**Sheets that contain tellurium compared by effective electron mass, band gap and effective hole mass**

None of the values below were measured. The effective electron mass, band gap and effective hole mass of these 10 sheets that contain tellurium were calculated with r2SCAN in GPAW.

```
crystal       electron mass (mₑ)  band gap (eV)  hole mass (mₑ)
VReTe4                      0.80          0.681            1.05
W2Mo2Te4SeS3                0.53          1.205            5.03
Mo2TeSe2S                   0.49          1.443            0.63
WMoTe2Se2                   0.46          1.359            0.62
Al4Te2SeS                   0.45          1.742            0.23
Hf3TeSeS4                   0.43          1.163            0.26
Ga8TeSe5S2                  0.24          2.236            0.28
Ga8Te2Se5S                  0.21          2.244            2.07
Ga8Te3Se5                   0.20          1.998            2.25
Pb8TeSe3S4                  0.19          1.708            0.30
```

As a rule, the band gap falls as the effective electron mass rises in this table. Not every pair fits. With an effective electron mass of 0.49 mₑ, Mo2TeSe2S is ahead of Hf3TeSeS4 at 0.43 mₑ, but its band gap of 1.443 eV is larger than the 1.163 eV of Hf3TeSeS4. Among the 3 crystals that contain gallium, the mean effective electron mass is 0.22 mₑ. For all the others it is 0.48 mₑ.